# Mean nearest-neighbour distance and surface energy for a set of films that contain nickel

Listed below are 11 films that contain nickel together with their mean nearest-neighbour distance and surface energy, as calculated in LAMMPS at the EAM level.

\begin{tabular}{lrrrr}
\hline
crystal & crystal structure & film & mean nearest-neighbour distance (Å) & surface energy (J/m²) \\
\hline
Ni3Mo(100) & Pmmn & 8.4 Å & 2.4533 & 1.689 \\
FeNi(10-11) & R-3m & 4.3 Å & 2.4605 & 1.745 \\
TaNi2(110) & I4/mmm & 11.2 Å & 2.4692 & 2.043 \\
Fe3Co3NiPd2(10-10) & P31m & 3.8 Å & 2.4709 & 1.954 \\
Ni2Cu5(100) & C2/m & 4.0 Å & 2.4742 & 2.615 \\
CoNiCu(100) & Imm2 & 6.2 Å & 2.4770 & 2.012 \\
TaNi3(100) & Pmmn & 10.6 Å & 2.4804 & 2.084 \\
NiCu2(100) & Immm & 5.0 Å & 2.4818 & 1.814 \\
Co2NiCu(100) & I4/mmm & 5.1 Å & 2.4880 & 1.887 \\
NiPd(11-20) & WC type & 6.6 Å & 2.5358 & 1.744 \\
Al3Ni(11-20) & R-3m & 7.0 Å & 2.5477 & 1.294 \\
\hline
\end{tabular}

In this table there is no clear relation between the surface energy and the mean nearest-neighbour distance. The 4 crystals that contain copper have a mean surface energy of 2.082 J/m², the others a mean of 1.793 J/m².